For this part of the report, 7 crystals of space group Immm were calculated with PBEsol in VASP, and their mean nearest-neighbour distance and formation energy are given in the table. The column with the mean atomic mass was added from the formulas and was not an output of the calculations.

```
crystal     mean nearest-neighbour distance (Å)  mean atomic mass (u)  formation energy (eV/atom)
Mg2FeNiF8                                1.9909                 26.26                      −2.652
Ti2TaRuO8                                1.9624                 42.15                      −2.593
Ti2GeSnO8                                1.9282                 34.59                      −2.445
Cd2HgF6                                  2.3424                 59.93                      −1.919
Ti2NbC3                                  2.1574                 37.45                      −0.862
Co2Ni3Si10                               2.2979                 38.32                      −0.546
Ge2PbTe3                                 2.9685                122.54                      −0.150
```

At the top end, the mean nearest-neighbour distance of Ge2PbTe3 was 2.9685 Å. At the bottom end was Ti2GeSnO8, with a mean nearest-neighbour distance of 1.9282 Å. I found that a larger mean nearest-neighbour distance usually went together with a higher formation energy. This did not hold for Mg2FeNiF8 and Ti2GeSnO8. The mean nearest-neighbour distance of Mg2FeNiF8 was larger, 1.9909 Å against 1.9282 Å, yet its formation energy was lower, −2.652 eV/atom against −2.445 eV/atom.